**Calculated density of states near the Fermi level and surface energy of films that contain titanium**

For 10 films that contain titanium, the table gives density of states near the Fermi level and surface energy as calculated with PBEsol in GPAW 26.7.0.

| crystal | crystal structure | film | DOS within 0.2 eV of the Fermi level (states/eV per atom) | surface energy (J/m²) |
|---|---|---|---|---|
| Ti2CN(010) | Pmmn | 6.4 Å | 0.30 | 1.66 |
| TiNb2CN2(010) | Imm2 | 8.7 Å | 0.46 | 1.70 |
| Ti2AlPt2As(100) | Pmn2_1 | 3.9 Å | 0.82 | 1.73 |
| HfTi2Nb3C6(100) | C2/m | 13.3 Å | 0.36 | 1.88 |
| TiMo2Si6(001) | C222 | 12.9 Å | 0.46 | 2.32 |
| TiAlW(001) | Fmm2 | 7.0 Å | 1.40 | 2.34 |
| HfTiSiC(100) | Pmn2_1 | 4.6 Å | 0.63 | 2.34 |
| TiB(010) | Pnma | 7.6 Å | 0.62 | 3.48 |
| ZrTiC2(11-20) | R-3m | 8.0 Å | 0.42 | 3.57 |
| Hf2TiC3(001) | Immm | 4.8 Å | 0.45 | 3.92 |

At the top of the range, Hf2TiC3(001) reaches a surface energy of 3.92 J/m². At the bottom stands Ti2CN(010) with 1.66 J/m². Across the table, the surface energy and the density of states near the Fermi level vary without a clear connection. For TiMo2Si6(001) and TiAlW(001), similar values of surface energy, 2.32 J/m² and 2.34 J/m², come with distinct values of density of states near the Fermi level, 0.46 states/eV per atom and 1.40 states/eV per atom.